Computed values of density of states near the Fermi level and change in volume per atom in point defects in crystals that contain germanium

Below are density of states near the Fermi level and change in volume per atom for 10 point defects in crystals that contain germanium. Every value is a calculated result. The calculations used r2SCAN+D3(BJ) and were run in VASP 6.6.1.

| crystal | crystal structure | defect | DOS within 0.4 eV of the Fermi level (states/eV per atom) | change in volume (%) |
|---|---|---|---|---|
| GeSnSe4 | P2/m | As-doped, cell of 24 atoms | 0.232 | 4.41 |
| GeSeS | P-3m1 | Hf-doped, cell of 24 atoms | 0.165 | 1.94 |
| Si3GeSnC3 | P3m1 | 16.7% N | 0.157 | 0.81 |
| Si2GeC | P-4m2 | 25% Ga | 0.105 | 0.78 |
| Ge6SnC | P3m1 | Sb-doped, cell of 32 atoms | 0.102 | 0.59 |
| Si7Ge | R-3m | 14.3% As, +0.8% biaxial strain in the (0001) plane | 0.432 | 0.15 |
| GeSn2Se6 | P-3m1 | Nb-doped, cell of 36 atoms | 0.154 | -0.53 |
| Ge3Sn2 | Cm | 12.5% In | 0.109 | -0.55 |
| GeSn | P-3m1 | 25% P | 0.180 | -1.25 |
| Si3Ge3Sn4 | Imm2 | 25% As | 0.203 | -3.12 |

The density of states near the Fermi level does not follow the change in volume per atom in any clear way here. Of all crystals in the table, Si7Ge with 14.3% As has the highest density of states near the Fermi level, with 0.432 states/eV per atom. Sb-doped Ge6SnC has the lowest, with 0.102 states/eV per atom.